### Computed Debye temperature and density for crystals of three elements

The table below lists the calculated Debye temperature and density of 9 crystals of three elements. All values were obtained with PET-MAD-S 1.6 in UPET 0.3.1.

| crystal | structure | elastic Debye temperature (K) | density (g/cm³) |
|---|---|---|---|
| Si2Ge3C | Imm2 | 471 | 4.5 |
| Li2Al3Ag3 | Pmmm | 302 | 5.5 |
| Cd2Sb2O7 | C2/m | 303 | 5.6 |
| VInC2 | R3m | 391 | 5.7 |
| TiWO4 | Cmmm | 518 | 7.6 |
| TiWGe2 | P4mm | 393 | 10.1 |
| HfMoN2 | Pnnm | 577 | 11.4 |
| Ag3Au3Sn2 | Pmn2_1 | 140 | 12.5 |
| AlW2Mo | Imm2 | 379 | 13.1 |

No clear connection between the density and the Debye temperature emerges from these values. The density ranges from 4.5 g/cm³ for Si2Ge3C up to 13.1 g/cm³ for AlW2Mo.